# Table of crystals of space group P-6m2 that contain molybdenum with density and density of states near the Fermi level

The density and density of states near the Fermi level of 9 crystals of space group P-6m2 that contain molybdenum are given below. Each value is a calculated result. The calculations used r2SCAN in the unnamed code.

```
crystal    density (g/cm³)  DOS within 0.2 eV of the Fermi level (states/eV per atom)
Zr3MoN4               7.69                                                      0.507
Nb3MoN4               8.52                                                      0.264
W3Mo2N5              13.28                                                      0.565
Rh9Mo                12.19                                                      1.411
Ru9Mo                12.19                                                      0.823
RuMo3N4               9.16                                                      0.518
Ru2Mo3N5              9.07                                                      0.606
W2Mo3N5              11.89                                                      0.568
Nb4MoC2N3             8.15                                                      0.340
```

Crystals with a higher density of states near the Fermi level mostly have a higher density as well. This is a tendency, not a strict rule. Zr3MoN4 and Nb3MoN4 go against this tendency. Zr3MoN4 has the higher density of states near the Fermi level, 0.507 states/eV per atom against 0.264 states/eV per atom. Yet its density is lower, 7.69 g/cm³ against 8.52 g/cm³.